Let's start with the table. It has 18 point defects in crystals that contain gallium, and the outward shift of the neighbours, maximum shift of a host atom and defect formation energy for each come from calculations with MACE-MPA-0+D3(BJ) in MACE 0.3.16.

| crystal | crystal structure | defect | mean outward shift of neighbours (Å) | max. shift of a host atom (Å) | defect formation energy (eV) |
|---|---|---|---|---|---|
| Ga2CdO4 | spinel | Cd vacancy, cell of 27 atoms | 0.0 | 0.040 | 5.151 |
| Sc2GaN3 | P-3m1 | N vacancy (next to 6 Sc), −0.5% biaxial strain in the (0001) plane, cell of 23 atoms | 0.1 | 0.052 | 4.290 |
| GaAlN2 | Pm | Ga-on-Al antisite (site 2 of 4), cell of 32 atoms | 0.0 | 0.061 | 1.854 |
| Ga2In2TeSe3 | P3m1 | Te-on-Se antisite (site 3 of 3), cell of 32 atoms | 0.1 | 0.075 | 0.412 |
| Al2GaAsP2 | P3m1 | Ga-on-As antisite, cell of 24 atoms | 0.0 | 0.082 | 1.715 |
| Al5GaSb6 | Pm | Al-on-Sb antisite (site 6 of 6), cell of 24 atoms | −0.1 | 0.086 | 1.804 |
| Al2GaInO6 | P-3m1 | O vacancy (next to 3 Al), cell of 29 atoms | 0.0 | 0.087 | 6.903 |
| GaIn4As2P3 | R3m | P-on-As antisite (next to 4 In), cell of 30 atoms | −0.1 | 0.096 | −0.098 |
| AlGaCu2O4 | P-3m1 | Cu-on-Al antisite, cell of 32 atoms | 0.1 | 0.099 | 6.527 |
| GaTe | C2/m | Ga-on-Te antisite (site 2 of 3), cell of 36 atoms | −0.1 | 0.224 | 0.966 |
| GaAs | wurtzite | Ga vacancy, cell of 35 atoms | −0.3 | 0.273 | 2.540 |
| GaInSbP | Pmm2 | In-on-P antisite, cell of 32 atoms | 0.2 | 0.307 | 1.350 |
| ScAl2GaN4 | Pm | N vacancy (next to 1 Al, 1 Ga and 2 Sc), +3% biaxial strain in the (010) plane, cell of 31 atoms | −0.1 | 0.308 | 3.849 |
| GaIn3Se4 | P3m1 | Se vacancy (site 1 of 4), cell of 31 atoms | −0.3 | 0.348 | 2.244 |
| GaInAs2 | P-4m2 | As vacancy, cell of 31 atoms | −0.5 | 0.685 | 1.957 |
| Ga5As3N2 | Imm2 | As vacancy (site 1 of 2), cell of 29 atoms | −0.4 | 0.741 | 1.482 |
| Ga4TeSe3 | P3m1 | Ga vacancy (site 3 of 4), cell of 31 atoms | −0.4 | 0.782 | 2.244 |
| GaInS2 | P6_3mc | Ga vacancy, cell of 31 atoms | −0.5 | 1.201 | 2.569 |

Now compare maximum shift of a host atom with outward shift of the neighbours: crystals with a larger maximum shift of a host atom mostly have a smaller outward shift of the neighbours. Not every crystal fits, though. The In-on-P antisite in GaInSbP has a maximum shift of a host atom of 0.307 Å against 0.086 Å for the Al-on-Sb antisite in Al5GaSb6, but its outward shift of the neighbours, at 0.2 Å, is larger than the −0.1 Å of the Al-on-Sb antisite in Al5GaSb6. Another case of the same kind is the Cu-on-Al antisite in AlGaCu2O4 next to the Cd vacancy in Ga2CdO4. Here the Cu-on-Al antisite in AlGaCu2O4 sits at 0.099 Å in maximum shift of a host atom and the Cd vacancy in Ga2CdO4 at 0.040 Å, so the Cu-on-Al antisite in AlGaCu2O4 is the one whose maximum shift of a host atom is larger. Even so, the Cu-on-Al antisite in AlGaCu2O4 has an outward shift of the neighbours of 0.1 Å, which is larger than the 0.0 Å of the Cd vacancy in Ga2CdO4. For the In-on-P antisite in GaInSbP and the N vacancy in ScAl2GaN4 the maximum shift of a host atom hardly differs (0.307 Å and 0.308 Å), while the outward shift of the neighbours clearly does (0.2 Å and −0.1 Å). Among these crystals, the Ga vacancy in GaInS2 has the largest maximum shift of a host atom, 1.201 Å, while the Cd vacancy in Ga2CdO4 has the smallest, 0.040 Å. These are neutral defects. Their energies are given for exchanging atoms with the pure elements.